### Calculated ionisation energy and band gap of films with (010) faces

The table lists 6 films with (010) faces with their ionisation energy and band gap. We calculate all values with PBEsol in the unnamed code.

| crystal | crystal structure | film | ionisation energy (eV) | band gap (eV) |
|---|---|---|---|---|
| SnPb4TeSe4(010) | R3m | 8.7 Å | 4.59 | 0.775 |
| Li3AlGa2O6(010) | Cm | 13.8 Å | 5.96 | 1.667 |
| ThZrTiO6(010) | Cm | 3.9 Å | 6.76 | 3.721 |
| Pb2TeSe(010) | C2/m | 17.8 Å | 4.73 | 0.633 |
| La2ScInO6(010) | P2_1/c | 11.3 Å | 5.53 | 2.791 |
| GaHO2(010) | Pnma | 5.9 Å | 7.42 | 2.971 |

SnPb4TeSe4(010) shows the lowest ionisation energy, 4.59 eV. GaHO2(010) shows the highest, 7.42 eV. The band gap and the ionisation energy tend to rise together. A larger band gap usually goes with a higher ionisation energy. An exception is SnPb4TeSe4(010) against Pb2TeSe(010): SnPb4TeSe4(010) has the larger band gap of the two (0.775 eV against 0.633 eV), yet its ionisation energy of 4.59 eV is lower than that of Pb2TeSe(010) (4.73 eV).